Computed surface energy, electron affinity and minimum direct gap, films with (001) faces

Below are the surface energy, electron affinity and minimum direct gap for 14 films with (001) faces. All values are my own calculations, done with PBEsol in the unnamed code.

| crystal | crystal structure | film | surface energy (J/m²) | electron affinity (eV) | minimum direct gap (eV) |
|---|---|---|---|---|---|
| LaBiO4(001) | C2/c | 10.3 Å | 0.96 | 5.168 | 0.68 |
| SnO2(001) | rutile | 4.8 Å | 2.15 | 5.718 | 0.81 |
| Ti3O5(001) | Cmcm | 5.0 Å | 1.01 | 3.955 | 0.85 |
| PbTe(001) | rock salt | 12.9 Å | 0.22 | 3.597 | 1.01 |
| BaTiS4(001) | C2/c | 13.9 Å | 0.32 | 3.981 | 1.34 |
| GeN2(001) | Pa-3 | 4.7 Å | 1.76 | 4.057 | 1.58 |
| Bi2SO2(001) | Pnnm | 7.6 Å | 0.56 | 3.338 | 1.76 |
| GaBiO3(001) | Pcca | 14.9 Å | 1.29 | 3.007 | 1.90 |
| Na2Be2O3(001) | P2_1/c | 12.3 Å | 0.85 | 1.564 | 3.11 |
| MgH2(001) | rutile | 4.5 Å | 0.87 | 2.050 | 3.16 |
| AlN(001) | rock salt | 16.2 Å | 1.55 | 1.375 | 3.42 |
| GaCl2(001) | Pnna | 14.2 Å | 0.04 | 3.437 | 3.57 |
| ThGeO4(001) | I4_1/a | 14.3 Å | 1.01 | 3.038 | 3.76 |
| ZrO2(001) | Pnma | 14.5 Å | 0.82 | 2.369 | 3.90 |

- As a rule in this table, a larger electron affinity goes together with a smaller minimum direct gap.
- An exception is ThGeO4(001): its electron affinity is larger than that of Na2Be2O3(001) (3.038 eV against 1.564 eV), yet its minimum direct gap is larger (3.76 eV against 3.11 eV).
- I see the same break in the pattern for GaCl2(001) compared with GaBiO3(001). GaCl2(001) has a larger electron affinity, 3.437 eV to 3.007 eV, while its minimum direct gap (3.57 eV) is larger than that of GaBiO3(001) (1.90 eV).
- The electron affinity is almost equal for GaBiO3(001) and ThGeO4(001), 3.007 eV against 3.038 eV, yet the minimum direct gap differs clearly, 1.90 eV against 3.76 eV.
- The electron affinity ranges from 1.375 eV for AlN(001) to 5.718 eV for SnO2(001).